Here are defect formation energy and outward shift of the neighbours for 8 point defects in crystals that contain antimony. None of these are measured. They were calculated with PBE in VASP 6.6.1.

| crystal | crystal structure | defect | defect formation energy (eV) | mean outward shift of neighbours (Å) |
|---|---|---|---|---|
| Li3SbTe4 | P-43m | Li vacancy, cell of 31 atoms | 2.7 | 0.131 |
| GaSb | I-4m2 | Sb-on-Ga antisite, cell of 32 atoms | 0.2 | 0.116 |
| Na3Sb | P6_3/mmc | Sb vacancy, cell of 23 atoms | 0.9 | 0.066 |
| GeSb2Te3Se | – | Ge vacancy, sheet, cell of 27 atoms | 1.4 | 0.058 |
| CaZn2Sb2 | P-3m1 | Ca vacancy, cell of 29 atoms | 2.8 | -0.095 |
| GaAlSb2 | R3m | Al-on-Sb antisite (next to 3 Al and 1 Ga), cell of 28 atoms | 2.2 | -0.113 |
| AlInBiSb | R3m | Al-on-Sb antisite, cell of 28 atoms | 1.8 | -0.123 |
| ZrCdSb2 | P3m1 | Sb vacancy (8-fold site), cell of 35 atoms | 1.1 | -0.282 |

There is no clear link between outward shift of the neighbours and defect formation energy in these data.

The defect energies assume neutral defects. The reference for exchanged atoms is the pure elements.